Density, minimum optical phonon frequency and mean nearest-neighbour distance of crystals of space group I-4m2

The table below lists the density, minimum optical phonon frequency and mean nearest-neighbour distance of 14 crystals of space group I-4m2, all calculated with PBEsol in SIESTA 5.4.2.

| crystal | density (g/cm³) | min. optical phonon at Γ (cm⁻¹) | mean nearest-neighbour distance (Å) |
|---|---|---|---|
| SrZnAu5 | 14.029 | 34 | 2.7934 |
| Zn2CdO3 | 6.133 | 78 | 2.0133 |
| GeBiAsTe4 | 6.789 | −112 | 2.9552 |
| LiZnAgS2 | 4.802 | −40 | 2.5093 |
| GaB2P3 | 3.561 | 135 | 2.0624 |
| GeBi2Te4 | 7.276 | −74 | 3.0082 |
| RbKCuBr4 | 3.384 | −50 | 2.6866 |
| TlAuTe2 | 9.370 | 35 | 2.9011 |
| NbRuO4 | 6.056 | −136 | 1.9953 |
| ZrHfSi2O8 | 5.811 | 114 | 1.7162 |
| InGeBiTe4 | 6.819 | −67 | 2.9939 |
| GeBi2S4 | 6.022 | −126 | 2.7307 |
| KScF4 | 2.707 | −145 | 2.0442 |
| Ga2InSb3 | 5.512 | 41 | 2.7027 |

A plot of the mean nearest-neighbour distance against the minimum optical phonon frequency would show the points scattered without a clear trend. Averaged over the 4 crystals that contain germanium, the minimum optical phonon frequency comes to −95 cm⁻¹, compared with 7 cm⁻¹ for the rest of the table.

When you look through the phonon frequencies in the table, keep in mind that a negative value stands for an imaginary frequency, so any such value shows that the structure is not stable in this form.